**Data brief: Debye temperature, volume per atom and Young's modulus of crystals that contain vanadium**

Below are 11 crystals that contain vanadium with their Debye temperature, volume per atom and Young's modulus. All values were calculated with SevenNet-l3i5 using SevenNet.

| crystal | structure | elastic Debye temperature (K) | volume per atom (Å³) | Young's modulus (GPa) |
|---|---|---|---|---|
| TiTaVC3 | Imm2 | 680 | 10.2 | 428 |
| Hf2Ti2VN5 | Imm2 | 528 | 10.4 | 289 |
| Hf2NbVN4 | C2/m | 481 | 10.8 | 285 |
| TiNbV2O8 | Pmmm | 500 | 11.1 | 142 |
| NbVW2 | P2/m | 258 | 15.9 | 139 |
| TiVSi4 | F222 | 548 | 13.3 | 175 |
| VAl3O6 | R-3 | 798 | 9.2 | 270 |
| ZrHfVN3 | Imm2 | 506 | 11.0 | 274 |
| V2Mn | CdI2 type | 430 | 12.6 | 166 |
| HfVCN | P4/mmm | 597 | 10.9 | 397 |
| Y2VGaO7 | Cm | 403 | 14.9 | 99 |

As a tendency, a higher Debye temperature goes with a smaller volume per atom. Compare TiVSi4 with Hf2NbVN4: the Debye temperature is 548 K against 481 K, so higher for TiVSi4, while the volume per atom of TiVSi4 is larger, 13.3 Å³ against 10.8 Å³. A further exception is HfVCN against Hf2Ti2VN5. HfVCN has the higher Debye temperature (597 K against 528 K), yet its volume per atom, at 10.9 Å³, is larger than the 10.4 Å³ of Hf2Ti2VN5. Splitting the table, the 3 crystals that contain niobium give a mean Debye temperature of 413 K, and the rest give 561 K.

Calculations of this kind do not show whether all of these crystals can be made, and some exist only on paper.